The band gaps tabulated here were calculated for 11 crystals of space group Cm. The calculations used vdW-DF-cx and were run in VASP 6.6.1. Structural relaxation was carried out separately, with PBE+D3(BJ), before the present calculations were run. Of the quantities tabulated, only the mean atomic mass is obtained from the formula rather than calculated.

| crystal | mean atomic mass (u) | band gap (eV) |
|---|---|---|
| LaYC2I2 | 84.3 | 0.00 |
| Sn2TeSeS2 | 84.7 | 0.00 |
| ReMoSe2S2 | 84.0 | 0.00 |
| W2Mo2Se7S | 95.4 | 0.74 |
| WSeS | 98.3 | 0.78 |
| NbWSe4 | 98.8 | 0.00 |
| W2SeS3 | 90.5 | 0.84 |
| InBi2SbS6 | 84.7 | 0.79 |
| PtSn2Se4S2 | 90.3 | 0.22 |
| Sc2BiSbTe2Se4 | 99.2 | 0.39 |
| NbWTe4 | 131.2 | 0.00 |

The band gap and the mean atomic mass do not appear to be related in any consistent way here. Among the crystals that contain sulfur, 7 in all, the mean band gap comes to 0.48 eV, whereas the other entries give a mean of 0.10 eV. Whether every one of these crystals can actually be made is not something these calculations show. Some are known only on paper.